Recorded below are the density and mean nearest-neighbour distance of 8 crystals of two elements. Every value was calculated with SCAN using VASP 6.6.1.

| crystal | density (g/cm³) | mean nearest-neighbour distance (Å) |
|---|---|---|
| InAs (wurtzite) | 5.58 | 2.634 |
| SnO (zinc blende) | 5.61 | 2.348 |
| NbTe4 (P4/mcc) | 6.74 | 2.881 |
| CaB6 (Pm-3m) | 2.47 | 1.862 |
| SnSe2 (rutile) | 5.50 | 2.661 |
| TiGa3 (Cu3Au type) | 6.99 | 2.785 |
| In2Pt (antifluorite) | 11.06 | 2.746 |
| LaAs (rock salt) | 5.99 | 3.095 |

Sorting the table by mean nearest-neighbour distance shows the density increasing for the most part. The tendency fails for LaAs relative to In2Pt: the mean nearest-neighbour distance is larger for LaAs (3.095 Å, as against 2.746 Å), whereas the density is lower (5.99 g/cm³, as against 11.06 g/cm³).

For TiGa3 and In2Pt the mean nearest-neighbour distance is nearly equal (2.785 Å, 2.746 Å), while the density differs markedly (6.99 g/cm³, 11.06 g/cm³). No crystal in the table exceeds LaAs in mean nearest-neighbour distance (3.095 Å), and none falls below CaB6 (1.862 Å).